## Sheets that contain tellurium and their calculated ionisation energy and mean nearest-neighbour distance

The following table reports calculated ionisation energy and mean nearest-neighbour distance for 14 sheets that contain tellurium. The calculations were made with PBE, and CP2K was used throughout.

```
crystal        ionisation energy (eV)  mean nearest-neighbour distance (Å)
GeSb2Te4                          5.0                               3.0053
W3Te2Se4                          4.8                               2.5977
Zr4TeSe4S3                        5.8                               2.6374
Hf3TeS5                           6.1                               2.5792
Ge4TeSe3                          4.7                               2.5941
ZrTe2                             5.5                               2.9442
ScTeCl                            7.0                               2.4551
BiSbTe2Se                         5.3                               3.0391
Sb2Te2S                           5.1                               2.9767
Bi2Sb2Te2SeS3                     6.3                               2.7879
Sb4Te3Se3                         5.2                               2.9270
Ge2TeSe                           4.6                               2.6244
Hf4TeSe4S3                        5.7                               2.6152
ScSbTe2Se                         5.3                               2.8790
```

The largest mean nearest-neighbour distance in the table belongs to BiSbTe2Se (3.0391 Å). The smallest is that of ScTeCl (2.4551 Å). Within this set of crystals, the mean nearest-neighbour distance shows no evident dependence on the ionisation energy.